For this report I calculated the density, formation energy and volume per atom of 12 crystals that contain tungsten, using PW91 in VASP 6.6.1, and the results are gathered in the table below. The column for mean atomic mass follows from the formula alone and did not need any calculation.

| crystal | mean atomic mass (u) | density (g/cm³) | formation energy (eV/atom) | volume per atom (Å³) |
|---|---|---|---|---|
| Ru2W (I4/mmm) | 128.7 | 14.0 | 0.2908 | 15.3 |
| WMoSi (R3m) | 102.6 | 11.2 | 0.2040 | 15.2 |
| TaRu3W4 (P4/mmm) | 152.4 | 16.3 | 0.0667 | 15.6 |
| Ti3TaW4 (Cmmm) | 132.5 | 13.3 | −0.0020 | 16.5 |
| NbW5 (Cmmm) | 168.7 | 17.0 | −0.0357 | 16.5 |
| TaW5 (Cmmm) | 183.4 | 18.4 | −0.0414 | 16.5 |
| HfTaWC (P-6m2) | 138.8 | 14.9 | −0.1982 | 15.4 |
| TaAl6W (Cmmm) | 65.8 | 7.0 | −0.2244 | 15.6 |
| W2MoSi6 (C222) | 70.2 | 8.5 | −0.2945 | 13.7 |
| Ta2WN3 (P-6) | 98.0 | 14.3 | −0.7889 | 11.4 |
| HfTiWN3 (P3m1) | 75.4 | 11.9 | −1.1387 | 10.5 |
| WMoO6 (P4mm) | 47.0 | 5.4 | −2.1417 | 14.4 |

There is a general tendency for the volume per atom to be larger where the mean atomic mass is higher. One exception concerns WMoSi and TaAl6W. The mean atomic mass is higher for WMoSi (102.6 u) than for TaAl6W (65.8 u), while the volume per atom of WMoSi, at 15.2 Å³, is smaller than that of TaAl6W, at 15.6 Å³. Likewise, HfTiWN3 has a higher mean atomic mass than WMoO6 (75.4 u and 47.0 u respectively), but the volume per atom of HfTiWN3 is smaller, with 10.5 Å³ against 14.4 Å³.